The table lists formation energies for 12 crystals that contain iridium, calculated with PBEsol in Quantum ESPRESSO. The column of mean atomic mass needs no calculation, since the formula fixes it.

```
crystal,formation energy (eV/atom),mean atomic mass (u)
IrRu3O8 (P2/m),-1.0721,52
CoNi2IrSi4 (Pm),-0.6171,60
IrRuSi4 (R-3m),-0.4332,68
NiPtIr2Si4 (Pm),-0.7293,94
PtIrSi2 (Pmm2),-0.6281,111
CuIrSbAs (P3m1),-0.0617,113
IrRuGe (P6_3/mmc),0.0079,122
TaCo4Ir2W (Amm2),-0.2789,123
AgIrRu2 (Pmm2),0.4148,126
BaTaIr6Si4 (P6/mmm),-0.3963,132
TaVIr (Pnma),-0.2148,141
AgPt2Ir (C2/m),0.1879,173
```

A higher formation energy mostly goes with a higher mean atomic mass. An exception: CuIrSbAs has the higher formation energy (-0.0617 eV/atom against -0.3963 eV/atom for BaTaIr6Si4) but a lower mean atomic mass (113 u against 132 u). Likewise, CoNi2IrSi4 has a higher formation energy than NiPtIr2Si4 (-0.6171 eV/atom versus -0.7293 eV/atom) but a lower mean atomic mass (60 u versus 94 u). Mean formation energy: -0.5608 eV/atom for the 5 crystals that contain silicon, -0.1453 eV/atom for the others. Such calculations do not establish that each crystal can be made, and some of them exist only on paper.